### Data on films with (11-20) faces: electron affinity and band gap

All electron affinity and band gap values for the 10 films with (11-20) faces below were calculated in GPAW at the HSE06@PBE level. The calculations start from structures that had already been relaxed with r2SCAN.

```
crystal,crystal structure,film,electron affinity (eV),band gap (eV)
AlP(11-20),wurtzite,7.7 Å,3.58,2.73
GaInP2(11-20),R3m,8.0 Å,3.68,2.01
ZnCdTeSe(11-20),R3m,6.5 Å,3.65,2.31
KLuS2(11-20),R-3m,6.0 Å,1.95,3.05
ZnCdHgTe3(11-20),P3m1,4.5 Å,3.25,2.49
YTlS2(11-20),R-3m,4.0 Å,2.66,3.37
MgBe2As2(11-20),P-3m1,3.8 Å,3.20,2.47
CaClF(11-20),P6_3/mmc,5.9 Å,1.37,6.35
SiC(11-20),wurtzite,"4.6 Å, H-capped",1.41,4.72
Na2PtC2(11-20),P-3m1,4.5 Å,1.97,1.55
```

There is a general tendency for the electron affinity to be smaller in crystals whose band gap is larger. This is not without exceptions. AlP(11-20), whose band gap of 2.73 eV is larger than that of Na2PtC2(11-20) (1.55 eV), has an electron affinity of 3.58 eV, which is larger than the 1.97 eV of Na2PtC2(11-20).